# Outward shift of the neighbours and maximum gap near the Fermi level of point defects in crystals that contain lead

The outward shift of the neighbours and maximum gap near the Fermi level of 14 point defects in crystals that contain lead in this table come from LDA calculations in CP2K 2026.2.

```
crystal     crystal structure                                                                        defect  mean outward shift of neighbours (Å)  max. gap near the Fermi level (eV)
Cs2CdPbF6               Fm-3m                                                  Cd vacancy, cell of 39 atoms                                   0.2                               2.853
Ti2SnPb3O9                 Cm                                    Pb vacancy (3-fold site), cell of 44 atoms                                   0.2                               1.942
CdPbTeSe                  R3m          Pb vacancy, +3% biaxial strain in the (0001) plane, cell of 27 atoms                                   0.2                               0.478
CaTi2PbO6                P4mm                             Pb-on-Ti antisite (site 1 of 2), cell of 40 atoms                                   0.1                               1.938
Pb5TeS4                  I4/m                           Pb vacancy (next to 4 S and 2 Te), cell of 29 atoms                                   0.0                               0.395
Pb2TeSe                  C2/m                          Pb vacancy (next to 2 Se and 4 Te), cell of 23 atoms                                  −0.1                               0.392
Pb6Te2Se3S               P3m1                              S-on-Se antisite (site 1 of 3), cell of 48 atoms                                  −0.1                               0.223
CdPbSeS                   R3m                                            S-on-Se antisite, cell of 28 atoms                                  −0.1                               0.536
SnPbO2                 P4/nmm  Sn-on-Pb antisite, +1.6% biaxial strain in the (001) plane, cell of 32 atoms                                  −0.1                               0.761
Pb2SeS                   R-3m                                                  Se vacancy, cell of 27 atoms                                  −0.1                               0.299
Pb4Te3Se                 R-3m                             Se-on-Te antisite (site 2 of 2), cell of 32 atoms                                  −0.1                               0.248
PbTe                   I4/mmm           Te vacancy, +1% biaxial strain in the (001) plane, cell of 31 atoms                                  −0.1                               0.301
PbSnS2                   Amm2                                     S vacancy (5-fold site), cell of 23 atoms                                  −0.1                               0.325
Pb4TeSeS2                C2/m                                                  Te vacancy, cell of 31 atoms                                  −0.1                               0.205
```

A larger maximum gap near the Fermi level is mostly found in crystals whose outward shift of the neighbours is larger. An exception: the Pb vacancy in Pb5TeS4 has a larger outward shift of the neighbours than the Sn-on-Pb antisite in SnPbO2 (0.0 Å against −0.1 Å), while its maximum gap near the Fermi level is smaller (0.395 eV against 0.761 eV). The largest maximum gap near the Fermi level belongs to the Cd vacancy in Cs2CdPbF6 (2.853 eV), the smallest to the Te vacancy in Pb4TeSeS2 (0.205 eV). The 3 crystals that contain oxygen have a mean maximum gap near the Fermi level of 1.547 eV, the others one of 0.569 eV.